### Table of density and mean nearest-neighbour distance for crystals of space group Fm-3m that contain sulfur

Listed are 8 crystals of space group Fm-3m that contain sulfur with their density and mean nearest-neighbour distance, as calculated in the unnamed code with PBE. Unlike the other columns, the mean atomic mass followed directly from the formula.

\begin{tabular}{lrrr}
\hline
crystal & mean atomic mass (u) & density (g/cm³) & mean nearest-neighbour distance (Å) \\
\hline
La2TiNiS6 & 57.67 & 4.78 & 2.49 \\
La2TiMnS6 & 57.30 & 4.64 & 2.52 \\
La2TiCuS6 & 58.16 & 4.68 & 2.53 \\
La2TiFeS6 & 57.39 & 4.87 & 2.46 \\
Cs6TeSF2 & 99.51 & 4.18 & 3.15 \\
MnNi6S8 & 44.24 & 5.16 & 2.34 \\
La2TiPtS6 & 71.31 & 5.53 & 2.57 \\
Sr2MgReS6 & 57.81 & 4.30 & 2.57 \\
\hline
\end{tabular}

Where the mean atomic mass was higher, the mean nearest-neighbour distance was mostly larger too. La2TiNiS6 and La2TiMnS6 did not fit the tendency. La2TiNiS6 had the higher mean atomic mass, 57.67 u against 57.30 u, and still the smaller mean nearest-neighbour distance, 2.49 Å against 2.52 Å. The mean nearest-neighbour distance ranged from 2.34 Å for MnNi6S8 to 3.15 Å for Cs6TeSF2.

As is usual for PBE, the volumes were expected to be slightly larger than measured and the densities slightly lower.